For 8 crystals of space group I-42m that contain selenium, the table shows the formation energy and band gap. These were obtained from r2SCAN calculations in GPAW. The column with the mean atomic mass is not a computed result. It is derived from the formula.

\begin{tabular}{lrrr}
\hline
crystal & formation energy (eV/atom) & mean atomic mass (u) & band gap (eV) \\
\hline
Ca2GaCuSe4 & -1.200 & 66.2 & 1.14 \\
TiZnCu2Se4 & -0.718 & 69.5 & 0.60 \\
VCu3Se4 & -0.439 & 69.7 & 0.00 \\
NbCu3Se4 & -0.462 & 74.9 & 0.32 \\
GaCu2AgSe4 & -0.343 & 77.6 & 0.00 \\
ZrCdCu2Se4 & -0.752 & 80.8 & 1.05 \\
TaCu3Se4 & -0.449 & 85.9 & 0.55 \\
HfSn3Se8 & -0.485 & 97.2 & 0.00 \\
\hline
\end{tabular}

As a tendency, the formation energy is lower in crystals whose band gap is larger. This does not hold for every pair. The tendency fails for TaCu3Se4 and HfSn3Se8. Of the two, TaCu3Se4 has the larger band gap, with 0.55 eV against 0.00 eV. But the formation energy of TaCu3Se4 is higher: −0.449 eV/atom against −0.485 eV/atom. Consider VCu3Se4 0.00 eV, NbCu3Se4 0.32 eV, TaCu3Se4 0.55 eV. Only one element changes, going down its group. The band gap grows each time.